The following table gives the calculated mean nearest-neighbour distance and density of 8 crystals of three elements. The calculations were carried out with PET-OMat-S in UPET.

| crystal | structure | mean nearest-neighbour distance (Å) | density (g/cm³) |
|---|---|---|---|
| Ti3AlB | Pm-3m | 2.3112 | 3.87 |
| Zr3SiO8 | P2/m | 1.9706 | 5.03 |
| MoGe2C3 | P6_3mc | 1.9966 | 6.13 |
| Ti3Nb2N5 | I4/mmm | 2.1357 | 6.47 |
| Mg2PtSi | P6_3/mmc | 2.6672 | 6.57 |
| AlRuW | P-62m | 2.5170 | 11.56 |
| VPdPt | Fddd | 2.6900 | 13.40 |
| Ta4NbMo | C2/m | 2.7887 | 14.16 |

The mean nearest-neighbour distance and the density are broadly related in the same sense, a larger mean nearest-neighbour distance usually going with a higher density. Comparison of Ti3AlB with MoGe2C3 shows a departure from this pattern. The mean nearest-neighbour distance of Ti3AlB is larger (2.3112 Å compared with 1.9966 Å), whereas its density is lower (3.87 g/cm³ compared with 6.13 g/cm³). The comparison of Mg2PtSi with VPdPt is instructive. With a mean nearest-neighbour distance of 2.6672 Å and 2.6900 Å, respectively, the two are almost alike in this respect, but their densities of 6.57 g/cm³ and 13.40 g/cm³ are clearly distinct. The highest density in the table is found for Ta4NbMo (14.16 g/cm³), and the lowest density for Ti3AlB (3.87 g/cm³).